# Point defects in crystals that contain tin and their distance to the site's neighbours, maximum gap near the Fermi level and change in volume per atom

Below are 12 point defects in crystals that contain tin. For each, the distance to the site's neighbours, maximum gap near the Fermi level and change in volume per atom are given. The values come from r2SCAN calculations in the unnamed code.

```
crystal     crystal structure                                             defect  mean distance to neighbours (Å)  max. gap near the Fermi level (eV)  change in volume (%)
SnPb5Te4S2                 Pm                         Na-doped, cell of 24 atoms                           3.1470                               0.715                -1.649
PtSn3SeS7                 R3m                          P-doped, cell of 48 atoms                           2.5894                               0.566                 0.184
CdCu2SnS4               I-42m                         Se-doped, cell of 32 atoms                           2.5155                               0.434                 0.928
SnS2                    Fd-3m                         As-doped, cell of 24 atoms                           2.5088                               0.358                -1.780
SnS                      Pnma                         Zr-doped, cell of 32 atoms                           2.5057                               0.746                -1.586
Si13Sn                     R3                         Co-doped, cell of 28 atoms                           2.2816                               0.339                -1.501
SnO2                     Pbcn                                            3.12% F                           2.2285                               1.798                 1.534
CdSnO3                   Pnma                         Bi-doped, cell of 40 atoms                           2.1828                               1.150                 2.080
HfSnO4                P-42_1m                         In-doped, cell of 24 atoms                           2.1513                               3.170                 0.992
SnC                    P6_3mc  6.25% V, +0.8% biaxial strain in the (0001) plane                           2.0384                               0.545                -0.804
Si3Ge2SnN8                 Pm                         Al-doped, cell of 42 atoms                           1.8933                               2.824                 1.252
Si2Ge3SnN8                 Pm                          C-doped, cell of 28 atoms                           1.8915                               1.297                 1.296
```

There is a positive tendency. Where the change in volume per atom is larger, the maximum gap near the Fermi level is mostly larger too. An exception: Se-doped CdCu2SnS4 has a larger change in volume per atom than Zr-doped SnS (0.928 % against -1.586 %). Its maximum gap near the Fermi level is smaller all the same (0.434 eV against 0.746 eV).

Bi-doped CdSnO3 has the largest change in volume per atom in the table, 2.080 %. As-doped SnS2 has the smallest change in volume per atom, -1.780 %. For the 3 crystals that contain oxygen, the change in volume per atom averages 1.535 %. The remaining crystals average -0.407 %.